This table covers 6 crystals of four elements. For each crystal it gives band gap and elastic constant C11. The values come from PBE+D3(BJ)-ATM calculations run in the unnamed plane-wave code.

<table>
<tr><th>crystal</th><th>structure</th><th>band gap (eV)</th><th>C11 (GPa)</th></tr>
<tr><td>AlGaIn2S6</td><td>P-6m2</td><td>0.344</td><td>114.5</td></tr>
<tr><td>Ba2ZrSnO6</td><td>P4/mmm</td><td>2.232</td><td>283.3</td></tr>
<tr><td>ZrTiSe2S2</td><td>P3m1</td><td>0.000</td><td>116.3</td></tr>
<tr><td>AlGaIn2O6</td><td>P-6m2</td><td>1.753</td><td>277.1</td></tr>
<tr><td>Ba2ZrHfO6</td><td>P4/mmm</td><td>3.332</td><td>314.2</td></tr>
<tr><td>AlGaIn2Se6</td><td>P-6m2</td><td>0.000</td><td>83.7</td></tr>
</table>

As a rule, the band gap is larger in crystals whose elastic constant C11 is higher. The tendency does not hold for every pair. For ZrTiSe2S2, the elastic constant C11 is higher than for AlGaIn2S6 (116.3 GPa and 114.5 GPa), but the band gap is smaller (0.000 eV and 0.344 eV). Going down the group in the series AlGaIn2O6 277.1 GPa, AlGaIn2S6 114.5 GPa, AlGaIn2Se6 83.7 GPa, the elastic constant C11 decreases at every step. Consider the 3 crystals that contain oxygen. Their elastic constant C11 averages 291.5 GPa. The remaining crystals average 104.8 GPa. The elastic constant C11 is highest for Ba2ZrHfO6 (314.2 GPa) and lowest for AlGaIn2Se6 (83.7 GPa).

Calculations of this kind do not establish that a crystal can be made. Some of the crystals here exist only on paper.